**Point defects in crystals that contain mercury and their calculated outward shift of the neighbours and defect formation energy**

This table gathers calculated values of the outward shift of the neighbours and defect formation energy for 9 point defects in crystals that contain mercury. All of them come from MACE-MPA-0 calculations run in MACE 0.3.16.

```
crystal      crystal structure                                             defect  mean outward shift of neighbours (Å)  defect formation energy (eV)
Zn2HgS3                 P6_3mc  Hg-on-S antisite (next to 4 Zn), cell of 36 atoms                                  0.41                          3.05
Cd5Hg2Te6Se               Imm2                Cd-on-Hg antisite, cell of 28 atoms                                 -0.01                         -0.61
Na6HgSb                  P-6m2  Sb-on-Na antisite (site 2 of 2), cell of 24 atoms                                 -0.11                         -0.96
Cd3Hg2S5                   R3m   S-on-Hg antisite (site 2 of 2), cell of 30 atoms                                 -0.01                          1.96
HgSnCO                     R3m                        C vacancy, cell of 63 atoms                                 -0.08                         -1.29
Ti4HgPbC2                P-6m2                        C vacancy, cell of 31 atoms                                  0.07                          3.08
Cd4Hg2Te5S                P3m1  Hg-on-Te antisite (site 4 of 5), cell of 36 atoms                                  0.09                          1.91
Hg6Te3Se2S                P3m1   S-on-Se antisite (site 2 of 2), cell of 36 atoms                                 -0.09                          0.24
Ag5HgSbO6                P-31c  Sb-on-Ag antisite (3-fold site), cell of 26 atoms                                 -0.12                         -0.55
```

The highest defect formation energy in this set belongs to the C vacancy in Ti4HgPbC2 (3.08 eV), and the lowest defect formation energy belongs to the C vacancy in HgSnCO (-1.29 eV). The two properties tend to move together: where the outward shift of the neighbours is larger, the defect formation energy is usually higher too. A counterexample appears with the C vacancy in HgSnCO and the Sb-on-Ag antisite in Ag5HgSbO6: with -0.08 Å against -0.12 Å, the C vacancy in HgSnCO has the larger outward shift of the neighbours, and still its defect formation energy is lower, at -1.29 eV compared with -0.55 eV. The tendency is broken by the Cd-on-Hg antisite in Cd5Hg2Te6Se and the S-on-Se antisite in Hg6Te3Se2S as well, since the Cd-on-Hg antisite in Cd5Hg2Te6Se has the larger outward shift of the neighbours (-0.01 Å against -0.09 Å) while its defect formation energy, -0.61 eV, is lower than the 0.24 eV of the S-on-Se antisite in Hg6Te3Se2S. For the 4 entries that contain sulfur, the defect formation energy averages 1.79 eV, compared with -0.07 eV for all other entries. Here the defects carry no charge, and their energies are stated relative to exchanging atoms with the pure elements.